This entry gives maximum gap near the Fermi level and substitution energy for 9 chlorine-doped crystals. The values come from PBE calculations in VASP.

```
crystal,crystal structure,defect,max. gap near the Fermi level (eV),substitution energy (eV)
Cd4HgS5,R3m,"Cl-doped, cell of 30 atoms",0.33,0.009
MgZn2HgS4,P3m1,"Cl-doped, cell of 32 atoms",1.00,0.264
Cd2SeS,P3m1,"Cl-doped, cell of 36 atoms",0.62,0.290
GeSe,–,"Cl-doped, sheet, cell of 32 atoms",1.41,0.676
NaTlO2,R-3m,"Cl-doped, cell of 28 atoms",0.53,0.899
MgZnSeS,P3m1,"Cl-doped, cell of 48 atoms",1.52,1.112
Al2S3,Cc,"Cl-doped, cell of 30 atoms",1.55,1.202
ZnS,P6_3mc,"Cl-doped, cell of 48 atoms",1.69,1.566
ZnBeS2,P3m1,"Cl-doped, −3% biaxial strain in the (0001) plane, cell of 36 atoms",2.48,2.404
```

Substitution energy ranges from 0.009 eV for Cl-doped Cd4HgS5 to 2.404 eV for Cl-doped ZnBeS2. The maximum gap near the Fermi level follows the substitution energy in most cases. A higher substitution energy tends to mean a larger maximum gap near the Fermi level. Cl-doped NaTlO2 goes against this: its substitution energy is higher than that of Cl-doped MgZn2HgS4 (0.899 eV against 0.264 eV), yet its maximum gap near the Fermi level is smaller (0.53 eV against 1.00 eV). The 4 crystals that contain zinc have a mean substitution energy of 1.337 eV. The others have a mean substitution energy of 0.615 eV.